revTPSS calculations in VASP gave the densities of states near the Fermi level listed here for 6 crystals of three elements. Before these calculations, the structures had been relaxed with r2SCAN. The mean atomic mass was derived from the formula alone.

<table>
<tr><th>crystal</th><th>structure</th><th>DOS within 0.2 eV of the Fermi level (states/eV per atom)</th><th>mean atomic mass (u)</th></tr>
<tr><td>Sr2CuO3</td><td>Immm</td><td>0.118</td><td>48</td></tr>
<tr><td>WSiC2</td><td>P3m1</td><td>0.263</td><td>59</td></tr>
<tr><td>Ni4SiGe3</td><td>Pm</td><td>0.279</td><td>60</td></tr>
<tr><td>TiVGe4</td><td>F222</td><td>0.443</td><td>65</td></tr>
<tr><td>Ti2TaCo6</td><td>C222</td><td>1.151</td><td>70</td></tr>
<tr><td>Cu3AsSe4</td><td>I-42m</td><td>0.279</td><td>73</td></tr>
</table>

Of the crystals listed, Ti2TaCo6 had the highest density of states near the Fermi level, 1.151 states/eV per atom, and Sr2CuO3 the lowest density of states near the Fermi level, 0.118 states/eV per atom. A tendency showed between density of states near the Fermi level and mean atomic mass: the two mostly rose together. Against this tendency, TiVGe4 had a higher density of states near the Fermi level than Cu3AsSe4 (0.443 states/eV per atom and 0.279 states/eV per atom) but a lower mean atomic mass (65 u and 73 u).